Elastic constant C12, formation energy and elastic constant C44 calculated for crystals of three elements

For this part of the report, 6 crystals of three elements were calculated with PET-OMat-S in UPET, and their elastic constant C12, formation energy and elastic constant C44 are given in the table.

```
crystal	C12 (GPa)	formation energy (eV/atom)	C44 (GPa)
NiCu2Sn (P-6m2)	125.55	0.2662	27.4
Fe5Cu4Pt (P4/mmm)	71.08	0.0907	103.2
Mn4Co3Pt (P4/mmm)	149.40	-0.1257	107.3
NbAl10Co (R-3)	57.73	-0.1601	60.2
Ba2CaN2 (I4/mmm)	11.07	-0.2947	17.3
Al3SbAs2 (P3m1)	35.32	-0.3363	30.3
```

Of all the crystals in the table, Mn4Co3Pt had the highest elastic constant C12 (149.40 GPa), and Ba2CaN2 had the lowest elastic constant C12 (11.07 GPa). Crystals with a higher formation energy tended to have a higher elastic constant C12 as well. This did not hold for NiCu2Sn and Mn4Co3Pt. The formation energy of NiCu2Sn was higher, 0.2662 eV/atom against -0.1257 eV/atom, yet its elastic constant C12 was lower, 125.55 GPa against 149.40 GPa.